Poisson's ratio and elastic constant C44 calculated for crystals of space group F-43m

I calculated the Poisson's ratio and elastic constant C44 of 19 crystals of space group F-43m with PBEsol, using the unnamed plane-wave code, and collected the results in the following table.

| crystal | Poisson's ratio | C44 (GPa) |
|---|---|---|
| ZrSiO4 | 0.41 | 26 |
| SiGe6O8 | 0.27 | 30 |
| InCu4Pd | 0.36 | 56 |
| TiTaIrMo | 0.29 | 102 |
| TiTaAlW | 0.36 | 92 |
| TiAlWMo | 0.40 | 100 |
| AlCu2Ru | 0.36 | 119 |
| ReTeS | 0.26 | 51 |
| TaRhWMo | 0.36 | 116 |
| TaCuW2 | 0.39 | 108 |
| Zn4SiSnO8 | 0.38 | 65 |
| NbMnGaCo | 0.30 | 114 |
| PtTeS | 0.29 | 29 |
| CdAu5 | 0.42 | 37 |
| MnAlFeCo | 0.32 | 169 |
| Mg4TiSiO8 | 0.27 | 101 |
| MnAlFeAu | 0.35 | 100 |
| ZrHfAl4 | 0.18 | 95 |
| TiNbAlMo | 0.37 | 69 |

At the top end, the Poisson's ratio of CdAu5 was 0.42. At the bottom end was ZrHfAl4, with a Poisson's ratio of 0.18. Sorting the crystals by Poisson's ratio did not bring them into any recognisable order of elastic constant C44. The 4 crystals that contain tungsten had a mean Poisson's ratio of 0.38, while the mean for the remaining crystals was 0.32.